Below you will find 12 crystals with the half-Heusler structure. Their density, band gap and volume per atom were computed with SCAN in VASP. The mean atomic mass in the table is not a calculated result. It follows directly from the formula.

```
crystal	mean atomic mass (u)	density (g/cm³)	band gap (eV)	volume per atom (Å³)
YPtSb	135.2	9.66	0.2	23.254
LuAuSn	163.5	11.65	0.3	23.315
YRuBi	133.0	9.21	0.0	23.985
LiMgN	15.1	2.48	3.0	10.087
LiMgAs	35.4	3.03	1.8	19.385
MgAuSn	113.3	8.73	0.0	21.562
LiAgO	43.6	5.73	0.0	12.640
CaBrCl	51.8	3.14	4.8	27.442
LiZnN	28.8	4.99	1.0	9.580
YPtGe	118.9	9.13	0.0	21.613
KNaTe	63.2	2.70	2.5	38.948
LiMgP	20.7	1.94	1.9	17.739
```

KNaTe comes out on top in volume per atom, at 38.948 Å³, while LiZnN sits at the bottom with 9.580 Å³. If you compare pairs of crystals, the one with the larger volume per atom mostly also has the higher mean atomic mass. The tendency does not hold for KNaTe and YPtSb. The volume per atom of KNaTe is 38.948 Å³ and that of YPtSb is 23.254 Å³, but the mean atomic mass of KNaTe (63.2 u) is lower than that of YPtSb (135.2 u). We see the same kind of exception with CaBrCl and YPtGe. With 27.442 Å³, CaBrCl has a larger volume per atom than YPtGe at 21.613 Å³, but CaBrCl has a mean atomic mass of 51.8 u, which is lower than the 118.9 u found for YPtGe.